The table lists 10 crystals of three elements together with their formation energy and density of states near the Fermi level, calculated with PBE+D3(BJ) in GPAW 26.7.0. Mean atomic masses are included for reference. They are fixed by the formula and are not calculated quantities.

| crystal | structure | formation energy (eV/atom) | mean atomic mass (u) | DOS within 0.2 eV of the Fermi level (states/eV per atom) |
|---|---|---|---|---|
| CdPtSb3 | I4mm | 0.04 | 134.55 | 0.5 |
| TaWSe4 | Cm | -0.68 | 113.45 | 0.5 |
| NbTeSe | P6_3mc | -0.64 | 99.83 | 1.0 |
| Sn3Te4Se2 | P3m1 | -0.19 | 113.83 | 0.5 |
| NbMo2S6 | Cm | -1.08 | 53.02 | 0.4 |
| HfTaSe4 | P2/m | -1.04 | 112.55 | 0.4 |
| NbSbBr | P3m1 | -0.39 | 98.19 | 0.7 |
| ZrTiSe4 | P2/m | -1.22 | 75.83 | 0.2 |
| VWO4 | P-6m2 | -1.95 | 49.80 | 0.3 |
| PdPtSe2 | C2/m | -0.21 | 114.86 | 0.6 |

The formation energy ranges from -1.95 eV/atom for VWO4 to 0.04 eV/atom for CdPtSb3. Crystals with a higher formation energy tend to have a higher mean atomic mass as well. The tendency does not hold for NbSbBr and TaWSe4. With a formation energy of -0.39 eV/atom, NbSbBr exceeds TaWSe4 (-0.68 eV/atom), but the mean atomic mass of NbSbBr, 98.19 u, is lower than that of TaWSe4, 113.45 u.